Calculated values (PBEsol, VASP 6.6.1) of the density, net spin moment per atom and volume per atom are listed for 14 crystals of two elements. The mean atomic mass follows directly from the formula and was not calculated.

\begin{tabular}{lrrrrr}
\hline
crystal & structure & density (g/cm³) & net moment per atom (μB) & mean atomic mass (u) & volume per atom (Å³) \\
\hline
Li11Co2 & I-43m & 1.566 & 0.122 & 14.94 & 15.84 \\
MnS & R-3m & 4.528 & 0.000 & 43.50 & 15.95 \\
VO2 & fluorite & 5.317 & 0.333 & 27.65 & 8.63 \\
PrO2 & I4\_1/amd & 5.527 & 0.333 & 57.64 & 17.32 \\
Fe3Co & P4/mmm & 8.566 & 2.260 & 56.62 & 10.98 \\
LaCo5 & P6/mmm & 8.728 & 1.115 & 72.26 & 13.75 \\
FeNi & Fd-3m & 8.790 & 1.606 & 57.27 & 10.82 \\
Co2Cu & I4/mcm & 8.873 & 1.099 & 60.47 & 11.32 \\
CoCu3 & P6\_3/mmc & 9.301 & 0.327 & 62.39 & 11.14 \\
Ni3Pd & Fm-3m & 10.094 & 0.490 & 70.62 & 11.62 \\
Co3Pd & P-3m1 & 10.142 & 1.328 & 70.80 & 11.59 \\
Co7Rh3 & P3m1 & 10.393 & 1.226 & 72.13 & 11.52 \\
Co5Ir & Cmmm & 12.212 & 1.323 & 81.15 & 11.03 \\
GdIr3 & R-3m & 17.507 & 1.726 & 183.48 & 17.40 \\
\hline
\end{tabular}

The density tends to be higher where the mean atomic mass is higher. LaCo5 and CoCu3 go against this. LaCo5 has the higher mean atomic mass (72.26 u against 62.39 u), yet its density is lower: 8.728 g/cm³ against 9.301 g/cm³. LaCo5 is less dense than CoCu3 because its atoms occupy more space (13.75 Å³ against 11.14 Å³ per atom). This outweighs the higher mean atomic mass of LaCo5. GdIr3 has the highest density in the table, 17.507 g/cm³, and Li11Co2 the lowest, 1.566 g/cm³.